12 crystals of space group Cm that contain arsenic, each with its density and lattice parameter b. The numbers come from my LAK calculations in VASP 6.6.1.

| crystal | density (g/cm³) | b (Å) |
|---|---|---|
| In2SbAs | 5.25 | 4.5573 |
| In4SbAs2P | 5.11 | 4.4286 |
| Al4GaSb4As | 4.19 | 4.3667 |
| Al3Ga2Sb4As | 4.44 | 4.3664 |
| AlGa4Sb4As | 4.92 | 4.3640 |
| Ga5Sb4As | 5.17 | 4.3603 |
| Al5Sb4As | 3.96 | 4.3575 |
| Al3GaSb3As | 4.25 | 4.3346 |
| In2AsP | 4.92 | 4.3021 |
| AlGaIn4As6 | 5.01 | 4.2783 |
| AlGaIn4As2P4 | 4.48 | 4.1543 |
| Ga4As3P | 4.79 | 4.0190 |

In2SbAs has the highest density in the table, 5.25 g/cm³. Al5Sb4As has the lowest, 3.96 g/cm³. The density does not track the lattice parameter b here, as far as I can see.